**Copper-doped crystals, change in volume per atom, substitution energy and density of states near the Fermi level**

Calculated change in volume per atom, substitution energy and density of states near the Fermi level of 10 copper-doped crystals are given below. Method: LDA. Program: unnamed code.

```
crystal,crystal structure,defect,change in volume (%),substitution energy (eV),DOS within 0.4 eV of the Fermi level (states/eV per atom)
NiPdSi,P-62m,"Cu-doped, cell of 27 atoms",0.067,2.064,0.37
CoPdIr2Si8,Cmmm,"Cu-doped, cell of 24 atoms",-0.987,1.884,0.23
Co3Ni2Si10,C2/m,"Cu-doped, cell of 30 atoms",0.769,1.636,0.19
TiCoNiSi6,I4mm,"Cu-doped, cell of 36 atoms",0.491,1.552,0.30
Al4RhRu3,Im-3m,"Cu-doped, cell of 32 atoms",-0.194,1.298,0.62
CoO,R-3m,"Cu-doped, cell of 28 atoms",0.879,0.556,0.88
LiAg7,Fm-3m,"Cu-doped, cell of 32 atoms",-1.118,0.278,0.28
Ni,fcc,"Cu-doped, cell of 27 atoms",0.278,0.182,1.49
FeNiPt2,P4/mmm,"Cu-doped, cell of 32 atoms",0.251,0.175,1.02
MnZnS2,P4/mmm,"Cu-doped, cell of 32 atoms",-0.365,-0.025,0.38
```

For these crystals, density of states near the Fermi level and change in volume per atom are not related in any evident way. The change in volume per atom of Cu-doped CoO, 0.879 %, is the largest in the table. That of Cu-doped LiAg7, -1.118 %, is the smallest.

All defects are neutral, and their energies are for atom exchange with the pure elements.